### Longitudinal speed of sound, elastic constant C44, minimum optical phonon frequency and elastic constant C33 of selected crystals that contain aluminium

Here are longitudinal speed of sound, elastic constant C44, minimum optical phonon frequency and elastic constant C33 of 17 crystals that contain aluminium. Every number comes from a PET-OMat-S calculation in UPET.

```json
[
  {"crystal": "AlWN2", "structure": "P3m1", "longitudinal speed of sound (km/s)": 6.3, "C44 (GPa)": 78, "min. optical phonon at Γ (cm⁻¹)": 171, "C33 (GPa)": 495.63},
  {"crystal": "Sc2AlInN4", "structure": "R-3m", "longitudinal speed of sound (km/s)": 8.0, "C44 (GPa)": 92, "min. optical phonon at Γ (cm⁻¹)": 109, "C33 (GPa)": 401.13},
  {"crystal": "Al2MoO6", "structure": "P-31m", "longitudinal speed of sound (km/s)": 9.6, "C44 (GPa)": 199, "min. optical phonon at Γ (cm⁻¹)": 254, "C33 (GPa)": 386.28},
  {"crystal": "TiAlWC", "structure": "P-3m1", "longitudinal speed of sound (km/s)": 6.1, "C44 (GPa)": 118, "min. optical phonon at Γ (cm⁻¹)": 79, "C33 (GPa)": 311.53},
  {"crystal": "V2AlC", "structure": "R3m", "longitudinal speed of sound (km/s)": 8.3, "C44 (GPa)": 130, "min. optical phonon at Γ (cm⁻¹)": 192, "C33 (GPa)": 300.83},
  {"crystal": "Al4GaIn7N12", "structure": "P3m1", "longitudinal speed of sound (km/s)": 6.4, "C44 (GPa)": 59, "min. optical phonon at Γ (cm⁻¹)": 76, "C33 (GPa)": 298.23},
  {"crystal": "Al3CoNiCu", "structure": "P3m1", "longitudinal speed of sound (km/s)": 6.2, "C44 (GPa)": 55, "min. optical phonon at Γ (cm⁻¹)": 121, "C33 (GPa)": 286.69},
  {"crystal": "Al3CuIr", "structure": "P3m1", "longitudinal speed of sound (km/s)": 5.7, "C44 (GPa)": 68, "min. optical phonon at Γ (cm⁻¹)": 130, "C33 (GPa)": 284.08},
  {"crystal": "Ta3Mn3Al2", "structure": "R3m", "longitudinal speed of sound (km/s)": 4.6, "C44 (GPa)": 61, "min. optical phonon at Γ (cm⁻¹)": 86, "C33 (GPa)": 256.73},
  {"crystal": "TiAl6W", "structure": "P4/mmm", "longitudinal speed of sound (km/s)": 6.6, "C44 (GPa)": 91, "min. optical phonon at Γ (cm⁻¹)": 126, "C33 (GPa)": 254.66},
  {"crystal": "Al2RuBiO6", "structure": "R3", "longitudinal speed of sound (km/s)": 6.1, "C44 (GPa)": 66, "min. optical phonon at Γ (cm⁻¹)": 127, "C33 (GPa)": 239.76},
  {"crystal": "Al4CuPt3", "structure": "R3", "longitudinal speed of sound (km/s)": 4.8, "C44 (GPa)": 55, "min. optical phonon at Γ (cm⁻¹)": 80, "C33 (GPa)": 232.35},
  {"crystal": "Ti2NbAl12Mo", "structure": "P4/mmm", "longitudinal speed of sound (km/s)": 7.5, "C44 (GPa)": 91, "min. optical phonon at Γ (cm⁻¹)": 81, "C33 (GPa)": 231.83},
  {"crystal": "Al3BSbP3", "structure": "P3m1", "longitudinal speed of sound (km/s)": 6.2, "C44 (GPa)": 32, "min. optical phonon at Γ (cm⁻¹)": 58, "C33 (GPa)": 185.88},
  {"crystal": "Al5NiCu", "structure": "R3m", "longitudinal speed of sound (km/s)": 5.7, "C44 (GPa)": 25, "min. optical phonon at Γ (cm⁻¹)": 51, "C33 (GPa)": 155.46},
  {"crystal": "ZrHfAl2Ni2", "structure": "P-62m", "longitudinal speed of sound (km/s)": 5.2, "C44 (GPa)": 94, "min. optical phonon at Γ (cm⁻¹)": -26, "C33 (GPa)": 153.11},
  {"crystal": "AlGaBiSb", "structure": "P3m1", "longitudinal speed of sound (km/s)": 3.6, "C44 (GPa)": 20, "min. optical phonon at Γ (cm⁻¹)": 36, "C33 (GPa)": 85.11}
]
```

Crystals with a higher elastic constant C33 tend to have a higher minimum optical phonon frequency as well, though not without exceptions. Compare TiAlWC with Al2RuBiO6: elastic constant C33 311.53 GPa against 239.76 GPa, so TiAlWC has the higher elastic constant C33. Its minimum optical phonon frequency, 79 cm⁻¹, is still lower than the 127 cm⁻¹ of Al2RuBiO6. Sc2AlInN4 and Al3CuIr are another exception: Sc2AlInN4 has the higher elastic constant C33 (401.13 GPa against 284.08 GPa), yet its minimum optical phonon frequency is lower (109 cm⁻¹ against 130 cm⁻¹). 3 of the crystals contain nickel. Their mean minimum optical phonon frequency is 49 cm⁻¹, compared with 115 cm⁻¹ for the rest. With elastic constant C33 at 300.83 GPa and 298.23 GPa, V2AlC and Al4GaIn7N12 are almost equal there, yet their minimum optical phonon frequency differs: 192 cm⁻¹ against 76 cm⁻¹.

In this table an imaginary frequency is listed as a negative number. Any such entry shows that the structure, as given, is not stable.